Here are 12 silicon-doped crystals. The columns show distance to the site's neighbours and change in volume per atom. These are calculated values. The method is PET-MAD-S 1.6, and the program is UPET.

| crystal | crystal structure | defect | mean distance to neighbours (Å) | change in volume (%) |
|---|---|---|---|---|
| Au | fcc | Si-doped, cell of 27 atoms | 2.894 | −0.6 |
| AlInSbAs | Pmm2 | Si-doped, cell of 32 atoms | 2.519 | −0.3 |
| GaBAsP | R3m | Si-doped, −1.2% biaxial strain in the (0001) plane, cell of 28 atoms | 2.256 | −0.4 |
| Li2Ga2InAs | P3m1 | Si-doped, cell of 36 atoms | 2.662 | 0.1 |
| Mo | bcc | Si-doped, cell of 32 atoms | 2.719 | −1.1 |
| Zr3Ga2 | P4/mbm | Si-doped, cell of 30 atoms | 2.801 | −0.5 |
| Al3InSb2AsP | Pmm2 | Si-doped, cell of 32 atoms | 2.463 | 0.0 |
| MgGeP2 | I-42d | Si-doped, cell of 40 atoms | 2.260 | −0.6 |
| Al7Cu | C2/m | Si-doped, cell of 24 atoms | 2.771 | −0.7 |
| Y2PCl3 | P4/mmm | Si-doped, cell of 24 atoms | 2.881 | 1.4 |
| Ga4As3P | P-43m | Si-doped, cell of 32 atoms | 2.380 | 0.4 |
| InAlSb2 | R3m | Si-doped, +0.75% biaxial strain in the (0001) plane, cell of 28 atoms | 2.659 | −0.2 |

The top value of the distance to the site's neighbours belongs to Si-doped Au: 2.894 Å. The bottom value belongs to Si-doped GaBAsP: 2.256 Å. Compare the change in volume per atom with the distance to the site's neighbours. No clear pattern appears. Group the crystals by whether they contain phosphorus. The 5 that do average 2.448 Å in distance to the site's neighbours. The others average 2.718 Å.